## Calculated distance to the site's neighbours and change in volume per atom for point defects in crystals that contain carbon

For 9 point defects in crystals that contain carbon, distance to the site's neighbours and change in volume per atom were calculated with CHGNet 0.3.0 using the chgnet package and are tabulated below.

```
crystal,crystal structure,defect,mean distance to neighbours (Å),change in volume (%)
Si3SnC4,R3m,"N-doped, −0.5% biaxial strain in the (111) plane, cell of 32 atoms",1.9838,0.0
Nb2InC,P6_3/mmc,"Mo-doped, cell of 32 atoms",2.1757,-0.7
Hf2Ti3CN4,R3m,6.25% S,2.3729,2.1
ZrTiC2,R-3m,25% W,2.2081,0.1
SiSn3C4,Amm2,25% B,1.7440,-1.9
Al4CO4,Cmc2_1,3.12% S,2.2724,0.6
Si4Ge3Sn2C3,Pmm2,"Ga-doped, cell of 24 atoms",2.4474,0.8
NbSi2C3,I-4m2,"V-doped, cell of 30 atoms",1.9824,-1.6
Ti4C3N,Pm-3m,"O-doped, cell of 32 atoms",2.2473,0.5
```

A larger distance to the site's neighbours tends to go with a larger change in volume per atom, with some exceptions. Compared with N-doped Si3SnC4, Mo-doped Nb2InC has the larger distance to the site's neighbours (2.1757 Å against 1.9838 Å), yet its change in volume per atom of -0.7 % is smaller than the 0.0 % of N-doped Si3SnC4. Of all entries, Hf2Ti3CN4 with 6.25% S has the largest change in volume per atom and SiSn3C4 with 25% B the smallest change in volume per atom, at 2.1 % and -1.9 %. Mean change in volume per atom: 0.9 % for the 3 crystals that contain titanium, -0.5 % for the rest.